For 6 crystals of four elements, we calculated the density of states near the Fermi level and volume per atom. The calculations used r2SCAN and were carried out in VASP. The calculations did not produce the mean atomic mass. It follows from the formula of each crystal.

```
crystal,DOS within 0.2 eV of the Fermi level (states/eV per atom),mean atomic mass (u),volume per atom (Å³)
TaWSi3Ge (Cm),0.221,86.9,14.4
CoNi3Si3Ge (Pm),0.273,49.0,12.1
NaLaTa2O6 (Fm-3m),0.286,62.0,12.8
Hf2Ti3C2N3 (Imm2),0.329,56.7,10.7
HfCoPtSi2 (Cmme),0.392,97.7,14.5
CoPd2W2Si4 (P3m1),0.581,83.5,15.1
```

The volume per atom and the mean atomic mass mostly move together. A larger volume per atom usually comes with a higher mean atomic mass. The tendency does not hold for CoNi3Si3Ge and Hf2Ti3C2N3. Of the two, CoNi3Si3Ge has the larger volume per atom, at 12.1 Å³ compared with 10.7 Å³. But its mean atomic mass of 49.0 u is lower than the 56.7 u of Hf2Ti3C2N3.